# Calculated formation energy and band gap of crystals of space group C2/m

For 13 crystals of space group C2/m, the table lists formation energy and band gap as calculated at the r2SCAN level in GPAW.

```
crystal    formation energy (eV/atom)  band gap (eV)
Pb5Se3S2                        −0.67           0.62
NbVSi4                          −0.38           0.00
Ca2TaBiO6                       −2.72           2.64
ScAlCu2O4                       −2.37           2.28
Nb2CN                           −0.95           0.00
Hf6C5                           −1.09           0.00
Ta2Se5                          −0.54           0.00
In4SiO8                         −1.88           1.75
Mg3Te2Se                        −1.12           1.04
CaCu2Sn2                        −0.34           0.00
Pt2W3Si4                        −0.01           0.00
Hf3N4                           −1.87           1.32
Sc5Al3N8                        −1.80           0.91
```

Taking only the 3 crystals that contain oxygen, the mean band gap is 2.22 eV, compared with 0.39 eV for all other entries. On the whole, the formation energy falls as the band gap rises, though not for every pair. The tendency does not hold for Pb5Se3S2 and Hf6C5. Although Pb5Se3S2 has the larger band gap, 0.62 eV compared with 0.00 eV, its formation energy of −0.67 eV/atom is higher than the −1.09 eV/atom of Hf6C5.